**Net spin moment per atom, band gap on the k-point mesh and formation energy of crystals of space group C2/m**

For 11 crystals of space group C2/m, the net spin moment per atom, band gap on the k-point mesh and formation energy given here were calculated with PBE+U, using VASP 6.6.1. A gap below 0.1 eV counts as zero.

| crystal | net moment per atom (μB) | gap on the k-point mesh (eV) | formation energy (eV/atom) |
|---|---|---|---|
| Na2TaFe3O8 | 0.4 | 2.0 | -2.15 |
| Rb2HfFe3F12 | 0.2 | 3.1 | -3.15 |
| Ba2Mn3Pd7O14 | 0.2 | 0.0 | -1.47 |
| Ni2As2O7 | 0.0 | 2.6 | -1.54 |
| Na2Fe2O3F2 | 0.0 | 3.1 | -2.10 |
| Eu2Zn2As3 | 2.0 | 0.0 | -0.80 |
| K2Nb4Mn2O13 | 0.0 | 1.7 | -2.79 |
| Gd2Fe17C | 1.2 | 0.0 | -0.03 |
| Ti2NiCuF11 | 0.1 | 0.3 | -3.09 |
| KLi7Mn2O6 | 0.0 | 1.2 | -1.94 |
| Gd3TiCo | 4.5 | 0.0 | 0.06 |

Crystals with a higher formation energy mostly have a smaller band gap on the k-point mesh. Ni2As2O7 goes against this trend. Its formation energy is higher than that of Ti2NiCuF11, -1.54 eV/atom against -3.09 eV/atom. Yet its band gap on the k-point mesh is larger, 2.6 eV against 0.3 eV. Rb2HfFe3F12 and Ti2NiCuF11 have nearly the same formation energy, -3.15 eV/atom and -3.09 eV/atom, but clearly different band gaps on the k-point mesh, 3.1 eV and 0.3 eV.